The table lists maximum zone-centre phonon frequency without LO shift, minimum optical phonon frequency and formation energy for 7 crystals that contain silicon. All values were calculated at the MACE-MPA-0 level with MACE.

```
crystal     structure  max. phonon at Γ, no LO shift (cm⁻¹)  min. optical phonon at Γ (cm⁻¹)  formation energy (eV/atom)
Hf3Si3N8         Imm2                                 867.7                           -194.3                       -1.12
Hf2SiPbO8       I-4m2                                 897.3                            -45.1                       -2.69
Nb3MoSi4           Pm                                 369.1                             83.2                       -0.48
Y2SiGeO7           Pm                                 948.0                             90.5                       -3.06
Ni2PtRuSi4         Pm                                 371.6                             92.3                       -0.57
Zr4Ti3VSi8         Pm                                 397.8                            108.0                       -0.78
TaWSi2Ge2        Amm2                                 289.2                            113.3                       -0.20
```

Among the crystals listed, formation energy is highest for TaWSi2Ge2 and lowest for Y2SiGeO7, with -0.20 eV/atom and -3.06 eV/atom respectively. The ranking by maximum zone-centre phonon frequency without LO shift is the exact reverse of the ranking by formation energy for all entries. Imaginary phonon frequencies are stored as negative values. If a structure has at least one, it is not stable in the form listed.